## On the formation energy, volume per atom and density of crystals that contain platinum

Calculations with HSE06 in VASP 6.6.1 provide the formation energy, volume per atom and density of the 17 crystals that contain platinum gathered in the table below.

```
crystal                formation energy (eV/atom)  volume per atom (Å³)  density (g/cm³)
PtW3 (Pm-3n)                                0.067                  15.6             19.9
Hf3Pt (Pm-3n)                              −0.579                  19.3             15.7
PtIrSi (half-Heusler)                      −0.836                  14.8             15.5
Al2PtIr (Heusler)                          −1.041                  13.9             13.2
TiPt (CsCl type)                           −0.862                  15.7             12.8
AlPt (CsCl type)                           −1.103                  14.4             12.8
CoPtSi (half-Heusler)                      −0.453                  13.4             11.6
PtSe (P4_2/m)                              −0.509                  19.6             11.6
Nb3Pt (Pm-3n)                              −0.514                  17.0             11.5
Pt4Se3S (P-1)                              −0.523                  18.9             11.5
Pt2SeS (P4_2)                              −0.514                  18.4             11.3
Pt8SeS7 (P1)                               −0.570                  17.3             11.2
PtS (P4_2/m)                               −0.586                  17.0             11.1
Ti4PdPt3Ge4 (P-43m)                        −0.966                  17.3              9.4
Al2Pt (antifluorite)                       −1.014                  17.1              8.0
Ti4Pd3PtGe4 (P-43m)                        −0.815                  17.2              8.0
Ni3PtSi8 (Pm-3m)                           −0.367                  13.7              6.0
```

Of the crystals listed, PtSe has the largest volume per atom, 19.6 Å³, and CoPtSi the smallest, at 13.4 Å³. No clear connection between the volume per atom and the density can be made out in this table. The relation used here is simple: density is mean atomic mass divided by volume per atom, and with mass in u and volume in Å³ the result becomes g/cm³ on multiplication by 1.6605.